Using VASP 6.6.1 with rev-vdW-DF2, we computed the substitution energy and distance to the site's neighbours of 11 zirconium-doped crystals. The table summarizes the results.

| crystal | crystal structure | defect | substitution energy (eV) | mean distance to neighbours (Å) |
|---|---|---|---|---|
| Ta2Se | P4/nmm | Zr-doped, cell of 24 atoms | 0.1 | 3.056 |
| SnBiSbTe4 | R3m | Zr-doped, cell of 28 atoms | -1.0 | 2.956 |
| Mo2TeSe3 | P3m1 | Zr-doped, cell of 24 atoms | -0.6 | 2.733 |
| PtSnSe4 | P2/m | Zr-doped, cell of 24 atoms | -2.2 | 2.715 |
| Hf2Se3S | P3m1 | Zr-doped, cell of 24 atoms | 0.0 | 2.687 |
| TiSe2 | CdI2 type | Zr-doped, cell of 27 atoms | -0.4 | 2.656 |
| TiS3 | P2_1/m | Zr-doped, cell of 32 atoms | -0.8 | 2.618 |
| Sc2Ge2S5 | P-3m1 | Zr-doped, cell of 36 atoms | 1.2 | 2.617 |
| TiSn2S6 | P-3m1 | Zr-doped, cell of 36 atoms | -2.9 | 2.573 |
| HfSnS4 | P3m1 | Zr-doped, cell of 24 atoms | 0.1 | 2.570 |
| TiCl3 | P6_3/mcm | Zr-doped, cell of 24 atoms | -0.6 | 2.505 |

In this table, distance to the site's neighbours and substitution energy show no clear relation. Energies of the defects, all neutral, refer to exchange of atoms with the pure elements.